Calculated bulk modulus, elastic constant C44 and transverse speed of sound for crystals of space group I4/mmm

This entry holds the bulk modulus, elastic constant C44 and transverse speed of sound of 13 crystals of space group I4/mmm, as calculated with MACE-MPA-0 in MACE 0.3.16.

```
crystal	bulk modulus (GPa)	C44 (GPa)	transverse speed of sound (km/s)
Ba2HfTe4	39	13	1.7
Y2InPb5	49	19	1.2
Sc2FeGe2Sn4	66	0	1.1
Ag4Hg4Pd	68	14	1.0
BaBe2P2	68	32	3.1
Zn2Ni5Cu	155	108	2.7
Co2NiCu	190	128	3.2
Co3Ni2Si10	191	98	3.7
Al2CoRu	196	129	4.1
V7Mn	203	44	3.0
Co4Rh	211	145	3.3
Fe3Co2	213	143	3.6
V7Fe	219	55	3.1
```

The highest bulk modulus in the table belongs to V7Fe (219 GPa), the lowest to Ba2HfTe4 (39 GPa). There is a tendency for elastic constant C44 and bulk modulus to go up together, with some exceptions.

Compare Al2CoRu and V7Fe: elastic constant C44 129 GPa and 55 GPa, bulk modulus 196 GPa and 219 GPa. Here the crystal with the higher elastic constant C44 has the lower bulk modulus, against the trend. Comparing Zn2Ni5Cu with V7Mn gives one more exception. The bulk modulus of Zn2Ni5Cu is lower than that of V7Mn (155 GPa and 203 GPa), even though Zn2Ni5Cu has the higher elastic constant C44 (108 GPa and 44 GPa). Among the 5 crystals that contain cobalt, the mean bulk modulus is 200 GPa, compared with 108 GPa for the remaining ones.